The following table gathers calculated minimum direct gap and electronic permittivity for 6 crystals that contain hydrogen. The calculations were performed in Quantum ESPRESSO 7.5 at the PBE level. The crystal structures had previously been relaxed with PBEsol. The mean atomic mass requires no calculation, being determined by the composition.

```
crystal            minimum direct gap (eV)  mean atomic mass (u)  electronic relative permittivity
NaHF2 (R-3m)                           7.2                    15                             1.734
K2HF (P4/mmm)                          4.1                    25                             2.349
Na2LiAlH6 (Fm-3m)                      2.9                     9                             3.638
LaH2F (P6/mmm)                         2.5                    40                             3.828
Ca2HN (P-3m1)                          1.9                    24                             5.450
AgHF2 (R-3m)                           1.6                    37                             2.437
```

At 5.450, the electronic permittivity of Ca2HN is the highest in the table, whereas that of NaHF2, at 1.734, is the lowest. A larger minimum direct gap tends to go with a lower electronic permittivity in this table. Compare LaH2F with AgHF2: the minimum direct gap is larger for LaH2F (2.5 eV, against 1.6 eV), whereas the electronic permittivity is higher (3.828, against 2.437).